The table below lists density, mean nearest-neighbour distance and extinction coefficient at 193 nm for 14 crystals of three elements, all calculated with rev-vdW-DF2 in VASP.

```
crystal	structure	density (g/cm³)	mean nearest-neighbour distance (Å)	extinction coefficient at 193 nm
Ta3NbAl12	Im-3m	6.282	2.815	2.98
HgGeSe	P3m1	7.587	2.781	1.78
PdGeTe3	C2/m	6.235	2.639	1.99
Hg4Se3S	Cc	8.365	2.526	1.68
Hg4Se3S	P-1	8.342	2.495	1.72
Zr2PtS6	P-31m	4.859	2.472	1.54
SiSbS3	R-3	3.512	2.287	1.93
GePb5O8	P-1	8.964	2.065	1.46
NbInF8	Amm2	4.687	1.986	0.88
Ge3SnO6	R3	4.899	1.958	0.80
NbGaF8	Cmmm	4.096	1.863	1.11
PdGeO3	C2/m	6.024	1.847	0.97
NbAlF8	Amm2	3.329	1.775	1.01
B2PN	Amm2	2.260	1.560	1.05
```

Roughly speaking, mean nearest-neighbour distance follows extinction coefficient at 193 nm: a higher extinction coefficient at 193 nm mostly goes with a larger mean nearest-neighbour distance. Not every pair follows it. For B2PN the extinction coefficient at 193 nm is 1.05 and for Ge3SnO6 it is 0.80, but the mean nearest-neighbour distance of B2PN (1.560 Å) is smaller than that of Ge3SnO6 (1.958 Å). The extinction coefficient at 193 nm runs from 0.80 for Ge3SnO6 up to 2.98 for Ta3NbAl12.